# Calculated minimum direct gaps of crystals of space group R3m that contain phosphorus

For 8 crystals of space group R3m that contain phosphorus, the table gives the minimum direct gaps. The calculations used WC as implemented in SIESTA. The structures used here had been relaxed with PBEsol. The mean atomic mass follows directly from the formula and was not calculated.

| crystal | minimum direct gap (eV) | mean atomic mass (u) |
|---|---|---|
| CaPCN | 1.709 | 24.27 |
| Li3AgPCl | 2.197 | 32.52 |
| Al4AsP3 | 2.095 | 34.47 |
| Al4GaAs2P3 | 1.744 | 42.04 |
| AlGa4AsP4 | 1.376 | 50.47 |
| Ga5As4P | 0.721 | 67.93 |
| GaIn4P5 | 0.547 | 68.39 |
| In7As2P5 | 0.238 | 79.18 |

The minimum direct gap tends to be smaller in crystals whose mean atomic mass is higher. The tendency does not hold for Al4AsP3 and CaPCN. Although the mean atomic mass of Al4AsP3 is higher (34.47 u against 24.27 u), its minimum direct gap is larger (2.095 eV against 1.709 eV). Of all entries, Li3AgPCl has the largest minimum direct gap (2.197 eV). In7As2P5 has the smallest (0.238 eV).